The table below lists formation energy, bulk modulus, Young's modulus and volume per atom for 6 crystals of space group P-6m2, calculated with PBEsol in GPAW 26.7.0.

```
crystal   formation energy (eV/atom)  bulk modulus (GPa)  Young's modulus (GPa)  volume per atom (Å³)
KSnPBr2                        -0.71                27.5                  23.09                31.621
Y4AsPSe3                       -1.42                59.5                  41.71                26.431
MgZnSe2                        -0.81                56.9                  47.29                23.133
LiScS2                         -1.64                64.8                  48.93                20.453
Ge3C                            0.58                89.4                 105.39                17.375
TaW2C3                         -0.25               372.7                 589.42                10.604
```

Of all entries, KSnPBr2 has the largest volume per atom (31.621 Å³) and TaW2C3 the smallest (10.604 Å³). Sorted by volume per atom, the crystals stand in exactly the reverse order of that by Young's modulus.